### Results for crystals that contain germanium: effective hole mass, effective electron mass and minimum direct gap

For 6 crystals that contain germanium, the table gives the effective hole mass, effective electron mass and minimum direct gap as calculated with LDA in CP2K. All structures used here had first been relaxed with r2SCAN+rVV10. Mean atomic masses are given by the formula of each crystal and are not calculated results.

| crystal | hole mass (mₑ) | mean atomic mass (u) | electron mass (mₑ) | minimum direct gap (eV) |
|---|---|---|---|---|
| GeBiSb3Te7 (P3m1) | 0.082 | 128.34 | 0.1 | 0.30 |
| CdGePb2O4 (I4mm) | 2.107 | 82.93 | 2.1 | 0.78 |
| Y2Ge2O5 (P-3m1) | 1.559 | 44.79 | 0.4 | 0.80 |
| Ga2Ge2O5 (P-3m1) | 1.032 | 40.52 | 1.0 | 1.04 |
| GeSn3O4 (Cm) | 0.832 | 61.59 | 0.3 | 1.66 |
| MgCdGe2O4 (P4mm) | 1.305 | 43.25 | 0.5 | 1.92 |

On the whole, a larger effective electron mass goes with a larger effective hole mass. The tendency does not hold for Ga2Ge2O5 and Y2Ge2O5. Although Ga2Ge2O5 has a larger effective electron mass (1.0 mₑ, compared with 0.4 mₑ), its effective hole mass is smaller: 1.032 mₑ against 1.559 mₑ. The effective electron mass ranges from 0.1 mₑ for GeBiSb3Te7 to 2.1 mₑ for CdGePb2O4.